Films with (110) faces: calculated surface energy, mean nearest-neighbour distance and work function

For 11 films with (110) faces we collect here the surface energy, mean nearest-neighbour distance and work function, obtained from calculations with PBE in Quantum ESPRESSO 7.5.

| crystal | crystal structure | film | surface energy (J/m²) | mean nearest-neighbour distance (Å) | work function (eV) |
|---|---|---|---|---|---|
| RuSi(110) | CsCl type | 10.4 Å | 1.62 | 2.4930 | 4.9 |
| AlPd(110) | CsCl type | 10.9 Å | 1.17 | 2.6095 | 4.8 |
| AlNi(110) | CsCl type | 14.3 Å | 1.59 | 2.4783 | 4.8 |
| CoNiSiGe(110) | Pmm2 | 6.8 Å | 0.99 | 2.3363 | 4.7 |
| Al5Ni3Cu2(110) | P4/mmm | 8.3 Å | 1.34 | 2.4825 | 4.7 |
| Ta2W2Mo(110) | I4mm | 4.6 Å | 2.92 | 2.6131 | 4.6 |
| WSiGe(110) | I4mm | 7.0 Å | 1.91 | 2.5518 | 4.4 |
| Ti2ZnPd(110) | P4mm | 9.0 Å | 1.59 | 2.6365 | 4.3 |
| TiSiGe(110) | F222 | 4.3 Å | 1.65 | 2.5174 | 3.8 |
| MgCd(110) | Pmma | 4.1 Å | 0.66 | 2.9967 | 3.6 |
| BaHfZn2(110) | P4/mmm | 9.9 Å | 0.63 | 2.9374 | 2.5 |

Crystals with a larger mean nearest-neighbour distance mostly show a smaller work function, even if a few do not follow this pattern. One exception is RuSi(110): its mean nearest-neighbour distance of 2.4930 Å is larger than that of CoNiSiGe(110) (2.3363 Å), but its work function, 4.9 eV, is larger than the 4.7 eV of CoNiSiGe(110). A further exception involves Ta2W2Mo(110) and TiSiGe(110): Ta2W2Mo(110) has the larger mean nearest-neighbour distance (2.6131 Å against 2.5174 Å), yet its work function is larger than that of TiSiGe(110) (4.6 eV against 3.8 eV). The work function spans a range from 2.5 eV for BaHfZn2(110) to 4.9 eV for RuSi(110). The 3 crystals that contain aluminium have a mean work function of 4.8 eV, the others one of 4.1 eV. Although RuSi(110) and TiSiGe(110) share nearly the same mean nearest-neighbour distance (2.4930 Å versus 2.5174 Å), they differ clearly in work function, at 4.9 eV and 3.8 eV.